### Calculated Fermi velocities of crystals that contain beryllium

For this exercise, 10 crystals that contain beryllium were calculated with PBE in FLEUR MaX-R8.1, and the table gives their Fermi velocities. A relaxation with PBEsol preceded these calculations and provided the crystal structures. No calculation is needed for the mean atomic mass, which is determined by the formula alone.

| crystal | structure | mean atomic mass (u) | mean Fermi velocity (×10⁵ m/s) |
|---|---|---|---|
| TiBeCo2 | Heusler | 43.7 | 3.3 |
| BeNiPt2 | P4/mmm | 114.5 | 3.6 |
| HfBe2Co | Heusler | 63.9 | 4.3 |
| LaBe | CsCl type | 74.0 | 4.8 |
| Be2PtRu | P4/mmm | 78.5 | 4.9 |
| Be2CoNi | Heusler | 33.9 | 5.1 |
| Be3Ni | I4/mmm | 21.4 | 6.7 |
| BeAu | R-3m | 103.0 | 9.3 |
| Be2B | antifluorite | 9.6 | 9.6 |
| BeAu | CsCl type | 103.0 | 13.2 |

Comparing the Fermi velocity and the mean atomic mass column, we find no clear trend between them.